## Calculated formation energy and volume per atom for crystals of space group C2/c that contain arsenic

For 13 crystals of space group C2/c that contain arsenic, the formation energy and volume per atom were calculated with PBE using VASP 6.6.1, and the results are collected in the table below.

<table>
<tr><th>crystal</th><th>formation energy (eV/atom)</th><th>volume per atom (Å³)</th></tr>
<tr><td>Sr3Mn2As2P2</td><td>−0.78</td><td>25.3</td></tr>
<tr><td>Li7VAs4</td><td>−0.66</td><td>18.0</td></tr>
<tr><td>BaNi2Pt2As6</td><td>−0.53</td><td>19.4</td></tr>
<tr><td>Zn2As3I</td><td>−0.25</td><td>24.3</td></tr>
<tr><td>Cd2As3I</td><td>−0.24</td><td>28.1</td></tr>
<tr><td>BaCo4As6</td><td>−0.24</td><td>17.5</td></tr>
<tr><td>MnAs2P2</td><td>−0.19</td><td>16.9</td></tr>
<tr><td>CrAsP3</td><td>−0.18</td><td>15.9</td></tr>
<tr><td>Ni5SiAs3</td><td>−0.14</td><td>13.7</td></tr>
<tr><td>Co2MoAs12</td><td>−0.13</td><td>18.3</td></tr>
<tr><td>NbCr2As12</td><td>−0.12</td><td>19.1</td></tr>
<tr><td>Hg2As3I</td><td>−0.11</td><td>28.5</td></tr>
<tr><td>FeAg7As4</td><td>0.12</td><td>20.1</td></tr>
</table>

Of the crystals listed, Hg2As3I has the largest volume per atom, at 28.5 Å³, and Ni5SiAs3 the smallest volume per atom, at 13.7 Å³. In this table the formation energy and the volume per atom vary without any obvious connection to one another.

Moving down the group within the series Zn2As3I 24.3 Å³, Cd2As3I 28.1 Å³, Hg2As3I 28.5 Å³, the volume per atom goes up each time. If the table is divided according to whether the crystals contain iodine, the 3 that do have a mean volume per atom of 27.0 Å³ and the rest 18.4 Å³.